### The minimum direct gap and lattice parameter a of crystals of space group P3m1

Below you will find 10 crystals of space group P3m1. Their minimum direct gap and lattice parameter a were calculated with LDA, and GPAW was the program used.

| crystal | minimum direct gap (eV) | a (Å) |
|---|---|---|
| W2TeSe2S | 0.982 | 3.2661 |
| Mg6Te2SeS3 | 1.336 | 4.1819 |
| Zn2CdSe3 | 0.716 | 4.0212 |
| AlGaInP3 | 1.111 | 3.9301 |
| GaAl3N4 | 3.510 | 3.1196 |
| AlGa3P4 | 1.420 | 3.8325 |
| Mg4TeSeS2 | 1.377 | 4.1599 |
| InAlSb2 | 0.524 | 4.4112 |
| YGaP2 | 1.155 | 4.0483 |
| Al2BAs3 | 0.496 | 3.7694 |

Among these crystals, InAlSb2 has the largest lattice parameter a (4.4112 Å). The smallest value, 3.1196 Å, is found for GaAl3N4. Next, look at minimum direct gap against lattice parameter a. Here the values do not follow any clear pattern.